# Results for films with (100) faces that contain oxygen, minimum direct gap, surface energy, electron affinity and ionisation energy

All 8 films with (100) faces that contain oxygen in the table were run through VASP with PBE to obtain their minimum direct gap, surface energy, electron affinity and ionisation energy.

| crystal | crystal structure | film | minimum direct gap (eV) | surface energy (J/m²) | electron affinity (eV) | ionisation energy (eV) |
|---|---|---|---|---|---|---|
| LiLaTiO4(100) | P4/nmm | 3.8 Å | 3.48 | 0.6 | 2.438 | 5.907 |
| Ta2O5(100) | Cmmm | 9.7 Å | 2.34 | 0.7 | 3.875 | 6.118 |
| TiO2(100) | Pbcn | 9.2 Å | 2.37 | 1.1 | 5.393 | 7.763 |
| ZrO2(100) | P4_2/nmc | 16.3 Å | 3.44 | 1.1 | 2.261 | 5.672 |
| AlGaTeO6(100) | P-42_1m | 6.9 Å | 1.17 | 1.1 | 6.612 | 7.751 |
| HfO2(100) | rutile | 12.1 Å | 4.04 | 1.2 | 3.692 | 7.697 |
| AlIn2Cu3O6(100) | C2/m | 21.4 Å | 0.15 | 1.6 | 5.514 | 5.661 |
| GeSnO4(100) | Pmn2_1 | 7.7 Å | 0.39 | 1.6 | 6.236 | 6.627 |

HfO2(100) has the largest minimum direct gap of the set, 4.04 eV, while the smallest minimum direct gap is that of AlIn2Cu3O6(100), 0.15 eV. As a rule, though with exceptions, the electron affinity is smaller in crystals whose minimum direct gap is larger. Compared with AlIn2Cu3O6(100), AlGaTeO6(100) has a larger minimum direct gap, 1.17 eV against 0.15 eV, and nevertheless a larger electron affinity, 6.612 eV against 5.514 eV.